Below are 12 crystals that contain nickel with their density, mean nearest-neighbour distance and net spin moment per atom. All values were calculated with RPBE using SIESTA.

\begin{tabular}{lrrrr}
\hline
crystal & structure & density (g/cm³) & mean nearest-neighbour distance (Å) & net moment per atom (μB) \\
\hline
ZrNiF6 & Fm-3m & 3.21 & 2.04 & 0.25 \\
NiF2 & rutile & 4.40 & 2.07 & 0.67 \\
NiAs2O6 & P-31m & 5.29 & 1.93 & 0.22 \\
NiO & R-3m & 6.49 & 2.12 & 0.00 \\
HfNi2SnO6 & R3 & 7.12 & 2.08 & 0.40 \\
TlNiF3 & cubic perovskite & 7.16 & 2.27 & 0.00 \\
NiAg2O2 & R-3m & 7.87 & 2.26 & 0.15 \\
LaNi5 & P6/mmm & 8.17 & 2.55 & 0.25 \\
Co2Ni2PtSi3 & Pm & 8.39 & 2.35 & 0.19 \\
NbNi3 & Cu3Au type & 8.73 & 2.63 & 0.17 \\
Fe2Ni9Pt & P4/mmm & 9.79 & 2.52 & 1.00 \\
AlCoNiIr & F-43m & 10.91 & 2.55 & 0.57 \\
\hline
\end{tabular}

Crystals with a larger mean nearest-neighbour distance tend to have a higher density as well. LaNi5 and Fe2Ni9Pt go against the trend. With 2.55 Å against 2.52 Å, LaNi5 has the larger mean nearest-neighbour distance, yet its density of 8.17 g/cm³ is lower than the 9.79 g/cm³ of Fe2Ni9Pt. The largest mean nearest-neighbour distance in the table belongs to NbNi3, at 2.63 Å, and the smallest mean nearest-neighbour distance belongs to NiAs2O6, at 1.93 Å.

Whether every one of these crystals can be made is not something these calculations show. A few exist only on paper.